Listed here are 10 gallium vacancies, each with its maximum gap near the Fermi level, outward shift of the neighbours, defect formation energy and maximum shift of a host atom as calculated in the unnamed code at the r2SCAN level.

```json
[
  {"crystal": "Ba2GaSnP", "crystal structure": "P2_1/m", "defect": "Ga vacancy, cell of 29 atoms", "max. gap near the Fermi level (eV)": 0.210, "mean outward shift of neighbours (Å)": -1.9, "defect formation energy (eV)": 1.431, "max. shift of a host atom (Å)": 1.909},
  {"crystal": "GaIn3SbP3", "crystal structure": "R3m", "defect": "Ga vacancy, cell of 31 atoms", "max. gap near the Fermi level (eV)": 0.536, "mean outward shift of neighbours (Å)": -0.5, "defect formation energy (eV)": 2.802, "max. shift of a host atom (Å)": 2.137},
  {"crystal": "GaP", "crystal structure": "R-3m", "defect": "Ga vacancy, cell of 27 atoms", "max. gap near the Fermi level (eV)": 0.465, "mean outward shift of neighbours (Å)": 0.0, "defect formation energy (eV)": 3.248, "max. shift of a host atom (Å)": 0.500},
  {"crystal": "Ga2AsP", "crystal structure": "P-4m2", "defect": "Ga vacancy, cell of 31 atoms", "max. gap near the Fermi level (eV)": 1.351, "mean outward shift of neighbours (Å)": -0.1, "defect formation energy (eV)": 4.328, "max. shift of a host atom (Å)": 0.258},
  {"crystal": "Ga2InP3", "crystal structure": "I-4m2", "defect": "Ga vacancy, cell of 29 atoms", "max. gap near the Fermi level (eV)": 1.541, "mean outward shift of neighbours (Å)": -0.1, "defect formation energy (eV)": 4.909, "max. shift of a host atom (Å)": 0.192},
  {"crystal": "Sc3AlGa2N6", "crystal structure": "Cm", "defect": "Ga vacancy (site 2 of 2), cell of 35 atoms", "max. gap near the Fermi level (eV)": 1.688, "mean outward shift of neighbours (Å)": 0.3, "defect formation energy (eV)": 6.671, "max. shift of a host atom (Å)": 0.335},
  {"crystal": "YGa2N3", "crystal structure": "P3m1", "defect": "Ga vacancy (site 1 of 2), cell of 23 atoms", "max. gap near the Fermi level (eV)": 0.580, "mean outward shift of neighbours (Å)": 0.3, "defect formation energy (eV)": 6.716, "max. shift of a host atom (Å)": 0.296},
  {"crystal": "AlGa3O6", "crystal structure": "R3", "defect": "Ga vacancy (site 2 of 3), cell of 39 atoms", "max. gap near the Fermi level (eV)": 3.356, "mean outward shift of neighbours (Å)": 0.1, "defect formation energy (eV)": 9.630, "max. shift of a host atom (Å)": 0.335},
  {"crystal": "LuGaIn2O6", "crystal structure": "R3", "defect": "Ga vacancy, cell of 39 atoms", "max. gap near the Fermi level (eV)": 2.204, "mean outward shift of neighbours (Å)": 0.2, "defect formation energy (eV)": 10.460, "max. shift of a host atom (Å)": 0.310},
  {"crystal": "GaBO3", "crystal structure": "R-3c", "defect": "Ga vacancy, cell of 39 atoms", "max. gap near the Fermi level (eV)": 4.799, "mean outward shift of neighbours (Å)": 0.1, "defect formation energy (eV)": 11.020, "max. shift of a host atom (Å)": 0.132}
]
```

As a rule of thumb for this table, a higher defect formation energy goes along with a larger maximum gap near the Fermi level, though not in every case. The Ga vacancy in YGa2N3 and the Ga vacancy in Ga2InP3 break the pattern: the Ga vacancy in YGa2N3 has the higher defect formation energy of the two (6.716 eV versus 4.909 eV), and still its maximum gap near the Fermi level (0.580 eV) is smaller than that of the Ga vacancy in Ga2InP3 (1.541 eV).